### Crystals that contain oxygen and their formation energies

We report the formation energies of 17 crystals that contain oxygen. The values were obtained from RPA@r2SCAN calculations in VASP 6.6.1. Before these calculations, the structures were relaxed with r2SCAN, which is a different method. The column for mean atomic mass is derived from the formula, not from the calculations.

| crystal | mean atomic mass (u) | formation energy (eV/atom) |
|---|---|---|
| InCuSi2O6 (R3) | 33.05 | −2.2238 |
| PbZrO3 (cubic perovskite) | 69.28 | −2.6405 |
| TeO3 (R-3c) | 43.90 | −0.9653 |
| LiScO2 (P6_3/mmc) | 20.97 | −3.1025 |
| Ca2ZnO3 (P-3m1) | 32.26 | −2.6614 |
| Mg2Al3GaO8 (R-3m) | 23.38 | −3.1208 |
| Cd3HgO4 (Pm-3m) | 75.23 | −1.0013 |
| ZrTiO2 (P321) | 42.77 | −2.7535 |
| MgCdO2 (R3m) | 42.18 | −2.0111 |
| GaCuO2 (R-3m) | 41.32 | −1.5811 |
| NaYO2 (R-3m) | 35.97 | −3.0996 |
| Sc2TaN3O (Immm) | 46.98 | −1.5708 |
| Ca2MgO3 (P-3m1) | 25.41 | −3.0997 |
| CuPtO2 (R-3m) | 72.66 | −0.4556 |
| LaAgO2 (R-3m) | 69.69 | −2.2943 |
| TaGaO2 (R-3m) | 70.67 | −1.7433 |
| Ga2O3 (R-3c) | 37.49 | −2.1182 |

The formation energy is highest for CuPtO2 and lowest for Mg2Al3GaO8. A higher formation energy generally goes with a higher mean atomic mass, although not in every case. A departure from this pattern appears for GaCuO2 and PbZrO3. The formation energy is higher for GaCuO2 (−1.5811 eV/atom) than for PbZrO3 (−2.6405 eV/atom), yet the mean atomic mass is lower for GaCuO2 (41.32 u) than for PbZrO3 (69.28 u). A similar formation energy does not guarantee a similar mean atomic mass. PbZrO3 and Ca2ZnO3 have a formation energy of −2.6405 eV/atom and −2.6614 eV/atom but a mean atomic mass of 69.28 u and 32.26 u. The 3 crystals that contain copper have a mean formation energy of −1.4202 eV/atom, compared with −2.2987 eV/atom for the others.